**The maximum shift of a host atom and defect formation energy of point defects in crystals that contain tin from calculation**

The 6 point defects in crystals that contain tin in the table were treated with PBEsol in the unnamed plane-wave code, and their maximum shift of a host atom and defect formation energy are given as calculated.

| crystal | crystal structure | defect | max. shift of a host atom (Å) | defect formation energy (eV) |
|---|---|---|---|---|
| SiGeSnN4 | Pm | Ge-on-Sn antisite (site 1 of 2), cell of 28 atoms | 0.264 | -1.47 |
| GeSn2Te4 | C2/m | Te vacancy (5-fold site), cell of 34 atoms | 0.151 | 1.01 |
| Si2Ge3SnN8 | Pm | Ge vacancy (site 3 of 3), cell of 27 atoms | 0.181 | 9.06 |
| Si5Sn3 | P1 | Si vacancy (site 1 of 5), cell of 31 atoms | 0.922 | 0.17 |
| TiSnS4 | Imma | H interstitial, cell of 37 atoms | 0.039 | 1.96 |
| Hf2SiSnO8 | I-4m2 | Hf vacancy (8-fold site), cell of 23 atoms | 0.408 | 17.73 |

Knowing the defect formation energy of a crystal in this set says little about its maximum shift of a host atom. Among these crystals, the maximum shift of a host atom is largest for the Si vacancy in Si5Sn3 (0.922 Å) and smallest for the H interstitial in TiSnS4 (0.039 Å).

Energies are for neutral defects, with the pure elements as the source and sink of exchanged atoms.